## The degree of spin polarisation near the Fermi level, formation energy and net spin moment per atom of crystals that contain chromium from calculation

The table lists the degree of spin polarisation near the Fermi level, formation energy and net spin moment per atom of 10 crystals that contain chromium, calculated with PBE in Quantum ESPRESSO.

| crystal | structure | degree of spin polarisation (%) | formation energy (eV/atom) | net moment per atom (μB) |
|---|---|---|---|---|
| CrSbPO | P4/nmm | 11.2 | −0.44 | 0.5 |
| BaSrCrBiO6 | F-43m | 95.3 | −2.00 | 0.1 |
| CrMoO6 | P4/mmm | 29.5 | −1.51 | 0.0 |
| LaCrFeO4 | R3m | 23.5 | −2.07 | 1.1 |
| HfCr2AlN4 | P2/m | 71.8 | −0.89 | 0.6 |
| CrW3N4 | P3m1 | 9.4 | −0.19 | 0.2 |
| LaCrPO | P4/nmm | 28.5 | −1.89 | 0.6 |
| Zr2HfCrN4 | R3m | 23.9 | −1.41 | 0.2 |
| TiCrN2 | P4/mmm | 10.7 | −1.09 | 0.6 |
| CrSbN | P4/nmm | 34.1 | 0.53 | 0.1 |

Ranked by net spin moment per atom, the crystals show no orderly sequence in formation energy. No crystal in the table exceeds CrSbN in formation energy, at 0.53 eV/atom, and none falls below LaCrFeO4, at −2.07 eV/atom.